Table of band gap, surface energy, electron affinity and ionisation energy: films that contain lutetium

Below are the band gap, surface energy, electron affinity and ionisation energy of 7 films that contain lutetium, all calculated in GPAW at the PBE level.

| crystal | crystal structure | film | band gap (eV) | surface energy (J/m²) | electron affinity (eV) | ionisation energy (eV) |
|---|---|---|---|---|---|---|
| LuAuSn(110) | half-Heusler | 4.7 Å | 0.3 | 1.1 | 3.565 | 3.83 |
| LuY2Ni3Sb3(11-20) | P3m1 | 4.5 Å | 0.3 | 1.2 | 3.168 | 3.49 |
| LuSc2N3(010) | Immm | 4.6 Å | 0.5 | 1.1 | 2.656 | 3.14 |
| RbLuSe2(11-20) | R-3m | 6.2 Å | 1.5 | 0.6 | 2.517 | 4.03 |
| Lu2Si2O7(110) | C2/m | 16.0 Å | 4.1 | 0.9 | 2.486 | 6.54 |
| CsRbLu2Se4(010) | C2/m | 4.2 Å | 2.5 | 0.3 | 2.442 | 4.93 |
| LuF3(0001) | P-3c1 | 6.8 Å | 6.6 | 0.4 | 2.256 | 8.81 |

Where the electron affinity is larger, the band gap tends to be smaller. Compare Lu2Si2O7(110) and CsRbLu2Se4(010): the electron affinity is 2.486 eV against 2.442 eV, so larger for Lu2Si2O7(110), but the band gap of Lu2Si2O7(110), 4.1 eV, is larger than the 2.5 eV of CsRbLu2Se4(010). Similar in electron affinity, at 2.517 eV and 2.486 eV, RbLuSe2(11-20) and Lu2Si2O7(110) differ clearly in band gap, at 1.5 eV and 4.1 eV.